Mean nearest-neighbour distance and formation energy of crystals that contain molybdenum

This entry gives mean nearest-neighbour distance and formation energy for 8 crystals that contain molybdenum. The values come from PBE+D3(BJ) calculations in the unnamed code. Unlike the other columns, the mean atomic mass is derived from the formula.

| crystal | structure | mean nearest-neighbour distance (Å) | mean atomic mass (u) | formation energy (eV/atom) |
|---|---|---|---|---|
| Mo2S3O3 | Cmm2 | 1.98 | 42.01 | -0.9886 |
| VWMo2S8 | Cm | 2.38 | 56.93 | -0.9946 |
| ReMo3S8 | Pmm2 | 2.39 | 60.88 | -0.8674 |
| ReMo4S10 | Cm | 2.40 | 59.37 | -0.8925 |
| NbW2MoSe4S4 | P-6m2 | 2.48 | 83.39 | -0.8223 |
| Re3MoTe3Se2S3 | Cm | 2.49 | 107.63 | -0.2901 |
| VMoTe2SeS | P3m1 | 2.53 | 85.52 | -0.5374 |
| WMoSe4 | P-3m1 | 2.53 | 99.28 | -0.6201 |

The mean atomic mass follows the mean nearest-neighbour distance in most cases. A larger mean nearest-neighbour distance tends to mean a higher mean atomic mass. VMoTe2SeS goes against this: its mean nearest-neighbour distance is larger than that of Re3MoTe3Se2S3 (2.53 Å against 2.49 Å), yet its mean atomic mass is lower (85.52 u against 107.63 u).